Below are 16 crystals of space group P-4m2 that contain oxygen. The formation energy, volume per atom and band gap in the table come from r2SCAN calculations run in VASP 6.6.1.

```
crystal	formation energy (eV/atom)	volume per atom (Å³)	band gap (eV)
HfTi2VO8	-3.2789	11.84	0.000
YNbO4	-3.2722	11.46	2.079
HfVO4	-3.0975	10.15	0.000
TaAlO4	-3.0143	9.84	3.454
HfSiO4	-2.8986	10.09	3.172
TaVO4	-2.8310	9.98	0.905
MgZnO2	-2.2814	11.81	2.509
HfVRu2O8	-2.0432	12.16	0.000
MgZn3O4	-1.9669	11.84	1.696
MgCd3O4	-1.5895	15.19	0.605
Ba3Ca3GaBiO2	-1.5540	27.14	0.000
Zn3CdO4	-1.5169	12.89	0.640
Al2CO	-1.4710	11.07	1.401
BiSbO4	-1.1958	12.67	0.000
Mn3PtO	-0.9537	13.46	0.000
MgHg3O4	-0.8828	16.09	0.000
```

The band gap falls steadily down the group in MgZn3O4 1.696 eV, MgCd3O4 0.605 eV, MgHg3O4 0.000 eV. The volume per atom and the band gap tend to move in opposite directions in this table. The trend breaks for Zn3CdO4 and HfVO4. Although Zn3CdO4 has the larger volume per atom of the two (12.89 Å³ and 10.15 Å³), its band gap is larger, at 0.640 eV against 0.000 eV. HfTi2VO8 and MgZnO2 have nearly the same volume per atom (11.84 Å³ and 11.81 Å³), but clearly different band gaps: 0.000 eV and 2.509 eV.